Elastic constant C33, longitudinal speed of sound and shear modulus of crystals that contain zinc

The table lists 10 crystals that contain zinc with their elastic constant C33, longitudinal speed of sound and shear modulus. All values were calculated with Stillinger-Weber in LAMMPS.

| crystal | C33 (GPa) | longitudinal speed of sound (km/s) | shear modulus (GPa) |
|---|---|---|---|
| ZnCdHgTe3 (P3m1) | 70.6 | 3.27 | 18 |
| ZnHg3Se4 (P3m1) | 82.6 | 3.28 | 20 |
| ZnCd3Te4 (P3m1) | 73.6 | 3.52 | 20 |
| Zn3HgSe4 (P-4m2) | 85.5 | 3.89 | 25 |
| ZnHg4S5 (R3m) | 119.9 | 3.96 | 26 |
| ZnCd7Se8 (P3m1) | 98.8 | 4.10 | 31 |
| Zn5Te4Se (I-4) | 86.3 | 4.11 | 25 |
| Zn4CdSe3S2 (R3m) | 129.5 | 4.83 | 34 |
| Zn6Te3SeS2 (P31m) | 121.9 | 5.15 | 35 |
| Zn6TeSe2S3 (P3m1) | 134.7 | 5.46 | 36 |

The table shows a trend. When the shear modulus is higher, the elastic constant C33 is mostly higher too. ZnHg4S5 and ZnCd7Se8 are a counterexample. With 31 GPa against 26 GPa, ZnCd7Se8 has the higher shear modulus. But its elastic constant C33 is lower: 98.8 GPa, against 119.9 GPa for ZnHg4S5. The shear modulus ranges from 18 GPa for ZnCdHgTe3 to 36 GPa for Zn6TeSe2S3. The mean shear modulus is 33 GPa for the 4 crystals that contain sulfur, and 23 GPa for the rest.